For each of 12 films with (001) faces that contain oxygen, the table gives the band gap and mean nearest-neighbour distance as calculated with LDA in CP2K 2026.2.

| crystal | crystal structure | film | band gap (eV) | mean nearest-neighbour distance (Å) |
|---|---|---|---|---|
| Al2O3(001) | C2/m | 10.9 Å | 2.96 | 1.75 |
| SiGeO4(001) | P2_1/c | 9.3 Å | 2.56 | 1.72 |
| TiO2(001) | – | 9 Å, O at the surface | 2.48 | 1.83 |
| GeO2(001) | rutile | 5.8 Å | 2.47 | 1.77 |
| ZrTiO4(001) | P2/c | 10.3 Å | 2.21 | 1.92 |
| KSClO3(001) | – | 7 Å, S at the surface | 2.18 | 1.75 |
| Ti2SO3(001) | – | 9 Å, S at the surface | 1.85 | 1.89 |
| Ti2SeO3(001) | – | 9 Å, Se at the surface | 1.51 | 1.90 |
| CaMgZnO3(001) | – | 9 Å, Ca at the surface | 1.43 | 2.10 |
| Ti3SeO5(001) | – | 14 Å, Se at the surface | 1.37 | 1.88 |
| CdO(001) | rock salt | 21.2 Å | 0.00 | 2.33 |
| MgZnCuO3(001) | – | 9 Å, Cu at the surface | 0.00 | 2.01 |

Crystals with a larger mean nearest-neighbour distance tend to have a smaller band gap. An exception is ZrTiO4(001): its mean nearest-neighbour distance is larger than that of Ti3SeO5(001) (1.92 Å against 1.88 Å), yet its band gap is larger (2.21 eV against 1.37 eV). The mean nearest-neighbour distance ranges from 1.72 Å for SiGeO4(001) to 2.33 Å for CdO(001).